Table of effective electron mass and band gap, calculated with PBE in FLEUR MaX-R8.1, covering 14 crystals that contain lead. The crystal structures used here come from relaxations done with PBEsol. Mean atomic mass comes straight from the formula, not from the calculations.

\begin{tabular}{lrrrr}
\hline
crystal & structure & electron mass (mₑ) & mean atomic mass (u) & band gap (eV) \\
\hline
PbCl2 & fluorite & 0.46 & 93 & 3.378 \\
SrHf2PbO6 & Fm-3m & 0.37 & 75 & 3.172 \\
Cd3PbF8 & Pm-3m & 1.97 & 58 & 2.821 \\
Sr2ZrPbO6 & Fm-3m & 0.38 & 57 & 2.758 \\
TaAlPb2O6 & Fm-3m & 0.27 & 72 & 2.734 \\
Li8PbO6 & R-3 & 0.68 & 24 & 2.604 \\
YNbPb2O6 & Fm-3m & 0.28 & 69 & 2.316 \\
CaPbTe2 & R-3m & 0.19 & 126 & 1.482 \\
CdPbS2 & R-3m & 0.23 & 96 & 0.825 \\
PbTe & rock salt & 0.13 & 167 & 0.715 \\
Hg2PbSeS2 & I-4m2 & 0.30 & 125 & 0.536 \\
SnPb4Te5 & I4/mmm & 0.13 & 159 & 0.450 \\
Ba3Pb2O7 & I4/mmm & 0.33 & 78 & 0.413 \\
PtPb4O6 & R-3c & 0.40 & 102 & 0.375 \\
\hline
\end{tabular}

Although Cd3PbF8 and Sr2ZrPbO6 are close in mean atomic mass, at 58 u and 57 u, their effective electron masses of 1.97 mₑ and 0.38 mₑ are well apart. There is a general tendency here for a higher mean atomic mass to go with a smaller effective electron mass. Compare PtPb4O6 with TaAlPb2O6: PtPb4O6 has the higher mean atomic mass (102 u against 72 u) but the larger effective electron mass (0.40 mₑ against 0.27 mₑ).

Not all of these crystals need be possible to make. The calculations do not settle that, and some exist only on paper.